This table gives calculated values, not measured ones: the Debye temperature, minimum direct gap, formation energy and density of 6 crystals of three elements, obtained with HSE06 in the unnamed plane-wave code.

```
crystal,structure,elastic Debye temperature (K),minimum direct gap (eV),formation energy (eV/atom),density (g/cm³)
Al2HgTe4,P-42m,185.37,1.59,-0.5006,5.5
CdPb5S6,C2/m,217.92,1.42,-0.5719,7.2
MgZnS2,P3m1,351.53,3.62,-1.2619,3.0
Zr2N2O,I4/mmm,410.49,3.07,-2.2653,4.3
LuTaO4,Cmc2_1,393.74,5.48,-3.2694,8.9
YScO3,Pmn2_1,483.21,3.83,-3.5632,5.2
```

Where the Debye temperature is higher, the formation energy is mostly lower. The tendency does not hold between Zr2N2O and LuTaO4: the Debye temperature is 410.49 K for Zr2N2O and 393.74 K for LuTaO4, but the formation energy is -2.2653 eV/atom for Zr2N2O and -3.2694 eV/atom for LuTaO4, so Zr2N2O has the higher formation energy. YScO3 has the highest Debye temperature in the table, at 483.21 K, and Al2HgTe4 the lowest, at 185.37 K. Averaged over the 3 crystals that contain oxygen, the Debye temperature is 429.15 K, compared with 251.61 K for the rest.